The following table gives the maximum atomic spin moments of 17 crystals that contain molybdenum, as calculated with r2SCAN in the unnamed plane-wave code. Before these calculations, the structures were relaxed with PBEsol. Values of the mean atomic mass were taken from the chemical formula and did not come from the calculations.

```
crystal	structure	max. spin moment of an atom (μB)	mean atomic mass (u)
Au7Mo	Fm-3m	2.808	184
ErNbMo2	P2/m	2.958	113
Tl4MoPbCl12	R-3m	1.250	86
GaMo4Se8	F-43m	0.182	83
CoCuAgMo	F-43m	1.688	82
TiNbCo8Mo2	P3m1	1.759	67
Mn2Co4WMoP4	Pm	3.238	62
Rb4MoPbCl12	R-3m	1.345	59
Zr3VMo2N6	P3m1	0.992	50
K4MoPbCl12	R-3m	1.299	49
TiMo3CN3	P3m1	0.394	49
TiMo3C2N2	P3m1	0.407	48
Nb2Cr3Mo3N8	Pm	2.352	46
MnMoN2	P-6m2	2.586	45
CrMoCN	P3m1	1.173	43
BaMoP2O8	C2/m	1.071	35
MnMoB4	Pmmm	2.978	32
```

The maximum atomic spin moment did not follow the mean atomic mass in any recognizable way among these crystals. The maximum atomic spin moment was largest for Mn2Co4WMoP4, at 3.238 μB, and smallest for GaMo4Se8, at 0.182 μB. Averaged over the 3 crystals that contain manganese, the maximum atomic spin moment was 2.934 μB, compared with 1.406 μB for the remaining crystals. A similar mean atomic mass did not imply a similar maximum atomic spin moment: GaMo4Se8 and CoCuAgMo, with 83 u and 82 u, had a maximum atomic spin moment of 0.182 μB and 1.688 μB respectively.